# A table of minimum direct gap and ionisation energy for films that contain oxygen

Here we summarize vdW-DF3-opt1 calculations in Quantum ESPRESSO 7.5 of the minimum direct gap and ionisation energy for 7 films that contain oxygen. All calculations start from structures relaxed with HSE06.

| crystal | crystal structure | film | minimum direct gap (eV) | ionisation energy (eV) |
|---|---|---|---|---|
| Bi2SO2(001) | Pnnm | 9.5 Å | 0.49 | 4.9 |
| Zn2GaNO2(100) | Cmc2_1 | 14.4 Å | 1.26 | 5.8 |
| Pb3O4(100) | Pbam | 17.0 Å | 1.60 | 6.2 |
| InBiO3(11-20) | R3c | 11.7 Å | 2.54 | 6.3 |
| TiO2(110) | Pbcn | 10.5 Å | 2.73 | 7.4 |
| MgTiO3(11-20) | R3c | 10.1 Å | 2.99 | 7.2 |
| HfGeO4(101) | I4_1/a | 4.4 Å | 3.58 | 7.2 |

The ionisation energy is highest for TiO2(110), with 7.4 eV, and lowest for Bi2SO2(001), with 4.9 eV. As a rule, the minimum direct gap is larger where the ionisation energy is higher, with some exceptions. One exception is TiO2(110), with an ionisation energy of 7.4 eV and a minimum direct gap of 2.73 eV, compared with HfGeO4(101), with an ionisation energy of 7.2 eV and a minimum direct gap of 3.58 eV. Its ionisation energy is higher, but its minimum direct gap is smaller.